The table holds 12 crystals that contain indium. It lists their minimum direct gaps. VASP was used to compute these with HSE06. The structures used here come from a relaxation with PBEsol. The mean atomic mass is a property of the formula. The calculations do not produce it.

```
crystal    structure  mean atomic mass (u)  minimum direct gap (eV)
Sr2VInO6       Fm-3m                  43.7                    3.193
In4Sb3As       P-43m                 112.4                    0.266
In2HgS4       spinel                  79.8                    1.821
AlIn3As3P         Pm                  78.4                    1.157
AlGaIn2O6      P-6m2                  42.2                    3.880
Sc2InN3        P-3m1                  41.1                    3.375
Al3InN4         P3m1                  31.5                    2.595
Al2In2PN3         Cm                  44.6                    0.596
KInBrCl         P4mm                  67.3                    3.713
GaIn4As4P      I-4m2                  86.0                    0.738
In3SbAs2       I-4m2                 102.7                    0.278
InCuAsCl         R3m                  72.2                    1.151
```

AlGaIn2O6 has the largest minimum direct gap in the table, at 3.880 eV. In4Sb3As has the smallest, at 0.266 eV. Crystals with a larger minimum direct gap mostly have a lower mean atomic mass. This is a tendency, not a strict rule. In2HgS4 and Al2In2PN3 go against this tendency. In2HgS4 has the larger minimum direct gap, 1.821 eV against 0.596 eV. Yet its mean atomic mass is higher, 79.8 u against 44.6 u. Among the crystals here, 5 contain arsenic. For these, the minimum direct gap averages 0.718 eV. For all others it averages 2.739 eV.